Crystals of space group Imm2 compared by lattice parameter a and band gap

I calculated the lattice parameter a and band gap for 8 crystals of space group Imm2 with optB86b-vdW, using VASP, and put the results in the table below. The mean atomic mass isn't a calculated result. It follows directly from the formula.

```
crystal    a (Å)  band gap (eV)  mean atomic mass (u)
ZnCd2Te3  4.5176           0.67                112.17
Y4Te4SeS  4.5046           0.62                 97.71
Zn2CdSe3  4.1120           0.80                 80.01
Si5Sn     3.9811           0.33                 43.19
Zn2CdS3   3.9099           1.54                 56.56
TaNbAsP   3.3865           0.00                 94.94
Zn2CdO3   3.3323           0.16                 48.53
W3MoS8    3.1666           0.95                 75.33
```

The largest band gap here belongs to Zn2CdS3, at 1.54 eV. The smallest band gap belongs to TaNbAsP, at 0.00 eV. As far as this table goes, the band gap doesn't follow the lattice parameter a in any consistent way. Down one group of the periodic table, Zn2CdO3 0.16 eV, Zn2CdS3 1.54 eV, Zn2CdSe3 0.80 eV, the band gap neither rises nor falls consistently.